This table lists the elastic constant C12, volume per atom, elastic constant C13 and Young's modulus of 11 crystals of four elements. All values were calculated with PBE in the unnamed plane-wave code.

```
crystal      structure  C12 (GPa)  volume per atom (Å³)  C13 (GPa)  Young's modulus (GPa)
MgHgTeSe           R3m       30.0                31.871      23.45                  36.56
Mg2Cd2TeSe3       P3m1       33.8                30.061      28.40                  38.38
ZnCd2Se2S        I-4m2       27.1                26.345      43.68                  51.18
AlIn2Sb2P         P3m1       30.8                30.893      24.82                  62.19
Ni3SnPbS2         R-3m       53.3                17.650      44.81                  69.04
TiZnCS             R3m       46.8                16.836      31.43                  72.27
La2AsClF2         P4mm       38.0                20.718      48.70                  73.56
ZnIn2GeO6        P-6m2      144.0                12.480      95.27                 108.68
HfAlWC             R3m       90.6                15.017     105.42                 185.56
Sr2ZrMnO6       P4/mmm      112.6                12.808      82.02                 246.61
SrGe2PbO6       P4/mmm      104.3                11.641     105.17                 264.65
```

The volume per atom spans a range from 11.641 Å³ for SrGe2PbO6 to 31.871 Å³ for MgHgTeSe. Compare the volume per atom with the Young's modulus. On the whole, a larger volume per atom comes with a lower Young's modulus. Take AlIn2Sb2P and Mg2Cd2TeSe3. The volume per atom of AlIn2Sb2P is larger, 30.893 Å³ against 30.061 Å³. But its Young's modulus is higher, 62.19 GPa against 38.38 GPa. Among the crystals that contain selenium, 3 in all, the mean volume per atom is 29.426 Å³. Among the others it is 17.255 Å³.

Volumes from PBE are usually a little larger than measured ones. The densities are therefore slightly too low.